Mean nearest-neighbour distance, minimum direct gap, ionisation energy and energy above the bulk of sheets that contain iodine

The table lists the mean nearest-neighbour distance, minimum direct gap, ionisation energy and energy above the bulk of 9 sheets that contain iodine, calculated with r2SCAN+D3(BJ) in GPAW 26.7.0.

| crystal | form | mean nearest-neighbour distance (Å) | minimum direct gap (eV) | ionisation energy (eV) | energy above the bulk (J/m²) |
|---|---|---|---|---|---|
| Mg3ICl5 | 2 layers | 2.54 | 5.69 | 7.5 | 0.162 |
| MgI2 | single layer | 2.93 | 4.78 | 6.7 | 0.185 |
| CdI2 | single layer | 3.00 | 3.14 | 6.6 | 0.190 |
| PbI2 | 2 layers | 3.24 | 2.89 | 6.6 | 0.171 |
| SnPbI6 | single layer | 2.93 | 1.21 | 6.4 | 0.183 |
| LiAuI4 | 2 layers | 2.72 | 0.94 | 6.4 | 0.261 |
| HgI2 | 5 layers | 2.84 | 1.67 | 6.3 | 0.200 |
| SbI3 | 2 layers | 3.02 | 2.41 | 6.3 | 0.189 |
| ZnI2 | 2 layers | 2.62 | 3.14 | 6.2 | 0.201 |

Across the table, the mean nearest-neighbour distance spans from 2.54 Å for Mg3ICl5 up to 3.24 Å for PbI2. No consistent trend connects the mean nearest-neighbour distance with the energy above the bulk in this table.